## Computed band gaps for crystals of four elements

Calculations with PBE+D2 in ABINIT gave the band gaps listed here for 10 crystals of four elements. The geometries used here came from an earlier relaxation with PBEsol. The mean atomic mass needed no calculation beyond the formula.

| crystal | band gap (eV) | mean atomic mass (u) |
|---|---|---|
| AlBSbP (I2_12_12_1) | 0.27 | 48 |
| Al2In3As3P2 (Cm) | 0.53 | 69 |
| Al2Ga3As3P2 (Cm) | 0.99 | 55 |
| Mg3CdI2N2 (Cmm2) | 1.00 | 58 |
| Ga2TeSeS (Cc) | 1.02 | 76 |
| SrLi2Nb2O7 (I4/mmm) | 1.63 | 33 |
| YGa2InO6 (R3) | 2.48 | 44 |
| Al2GaInO6 (R3) | 3.16 | 33 |
| YAl2InO6 (R3) | 3.49 | 35 |
| Mg3ZnSi4N8 (P1) | 3.78 | 23 |

Mg3ZnSi4N8 had the largest band gap, 3.78 eV, and AlBSbP the smallest, 0.27 eV. As a tendency, crystals with a larger band gap showed a lower mean atomic mass. Ga2TeSeS and AlBSbP went against this. Ga2TeSeS had the larger band gap, 1.02 eV against 0.27 eV, but its mean atomic mass, 76 u, was higher than the 48 u of AlBSbP.